## The Fermi velocity and volume per atom of crystals of space group I4/mmm that contain palladium

Using CP2K 2026.2 with PBEsol, the Fermi velocity and volume per atom were calculated for 6 crystals of space group I4/mmm that contain palladium, and the results are gathered in the table.

| crystal | mean Fermi velocity (×10⁵ m/s) | volume per atom (Å³) |
|---|---|---|
| ZrPd2 | 4.14 | 16.916 |
| HfPd2 | 4.27 | 16.542 |
| Ti2Pd | 4.31 | 15.616 |
| NbPd3 | 4.60 | 15.132 |
| TaPd3 | 5.36 | 15.020 |
| AlCuPd2 | 9.90 | 13.570 |

Every crystal that ranks higher by volume per atom ranks lower by Fermi velocity, with no exceptions in this table. At one end of the range sits AlCuPd2, with a Fermi velocity of 9.90 ×10⁵ m/s. At the other end is ZrPd2, with 4.14 ×10⁵ m/s.